### Calculated shear modulus, elastic constant C11 and elastic constant C33 for crystals of two elements

The shear modulus, elastic constant C11 and elastic constant C33 of 9 crystals of two elements are given in the table. All of them were obtained from calculations with PET-OMat-S in UPET.

| crystal | structure | shear modulus (GPa) | C11 (GPa) | C33 (GPa) |
|---|---|---|---|---|
| Ni8W | I4/mmm | 92.80 | 367.63 | 290 |
| GeC | R-3m | 134.21 | 347.79 | 372 |
| ScZn2 | I4_1/amd | 22.44 | 111.18 | 72 |
| FePd | R-3m | 62.03 | 241.22 | 311 |
| InNi3 | I4/mmm | 52.54 | 204.82 | 187 |
| SiO2 | P3_221 | 43.67 | 90.38 | 97 |
| Li3P | P6_3/mmc | 35.05 | 99.23 | 111 |
| Cu5W | P6_322 | 46.22 | 253.97 | 253 |
| Ta2Ni | I4/mcm | 71.03 | 300.51 | 325 |

On the whole, the elastic constant C33 goes up with the shear modulus: where the shear modulus is higher, the elastic constant C33 is mostly higher too. The tendency does not hold for Ni8W and FePd. Although Ni8W has a higher shear modulus (92.80 GPa against 62.03 GPa), its elastic constant C33 (290 GPa) is lower than that of FePd (311 GPa). The elastic constant C33 is highest for GeC (372 GPa) and lowest for ScZn2 (72 GPa).